## Change in volume per atom and distance to the site's neighbours of point defects in crystals that contain zinc

Calculated with PET-MAD-S 1.6 in UPET: change in volume per atom and distance to the site's neighbours of 8 point defects in crystals that contain zinc.

| crystal | crystal structure | defect | change in volume (%) | mean distance to neighbours (Å) |
|---|---|---|---|---|
| Zn7Ag3 | P3m1 | 14.3% Sn | 9.821 | 3.03 |
| Zn4HgS5 | R3m | 20% Cl | 4.883 | 2.53 |
| Cu2ZnSnSe4 | I-42m | 25% Pt | 1.470 | 2.48 |
| MgZnAl4O8 | F-43m | F-doped, cell of 28 atoms | 1.274 | 2.05 |
| Zn3CdTe2Se2 | Pm | Cl-doped, cell of 32 atoms | 0.891 | 2.73 |
| ZnPbO2 | P4/nmm | 12.5% Al, +2% biaxial strain in the (001) plane | 0.852 | 1.86 |
| Mg5Zn | P2/m | Ag-doped, cell of 24 atoms | 0.134 | 3.05 |
| ZnAg2SnS4 | I-4 | Ge-doped, cell of 32 atoms | -1.726 | 2.25 |

Across these crystals, change in volume per atom does not follow distance to the site's neighbours in any clear way. Of all entries, Zn7Ag3 with 14.3% Sn shows the largest change in volume per atom (9.821 %) and Ge-doped ZnAg2SnS4 the smallest (-1.726 %).